Calculated Fermi velocity and density of states near the Fermi level for elemental crystals

Below you'll find 14 elemental crystals with their Fermi velocity and density of states near the Fermi level. These are calculated values. The method was SCAN, run in GPAW 26.7.0. I took structures that had already been relaxed with PBEsol.

| crystal | structure | mean Fermi velocity (×10⁵ m/s) | DOS within 0.2 eV of the Fermi level (states/eV per atom) |
|---|---|---|---|
| Cu | fcc | 11.433 | 0.285 |
| Sc | R-3m | 2.184 | 1.813 |
| W | bcc | 9.124 | 0.400 |
| In | bcc | 15.696 | 0.448 |
| Au | P6_3/mmc | 13.755 | 0.278 |
| Mo | bcc | 8.678 | 0.544 |
| K | fcc | 8.553 | 0.718 |
| Ge | P6_3/mmc | 13.312 | 0.412 |
| Ca | fcc | 4.108 | 1.146 |
| In | hcp | 14.356 | 0.449 |
| Al | P6_3/mmc | 13.433 | 0.385 |
| In | fcc | 15.920 | 0.399 |
| Ni | fcc | 3.811 | 1.123 |
| Fe | fcc | 3.540 | 0.932 |

In (fcc) has the highest Fermi velocity in the table, at 15.920 ×10⁵ m/s. Sc has the lowest, at 2.184 ×10⁵ m/s. Fermi velocity and density of states near the Fermi level mostly move in opposite directions. Where the Fermi velocity is higher, the density of states near the Fermi level is usually lower.

Against this, In (bcc) has a higher Fermi velocity than Cu (15.696 ×10⁵ m/s against 11.433 ×10⁵ m/s). Its density of states near the Fermi level, 0.448 states/eV per atom, is higher than that of Cu, 0.285 states/eV per atom. For the 3 crystals that contain indium, I get a mean Fermi velocity of 15.324 ×10⁵ m/s. The remaining ones give 8.357 ×10⁵ m/s.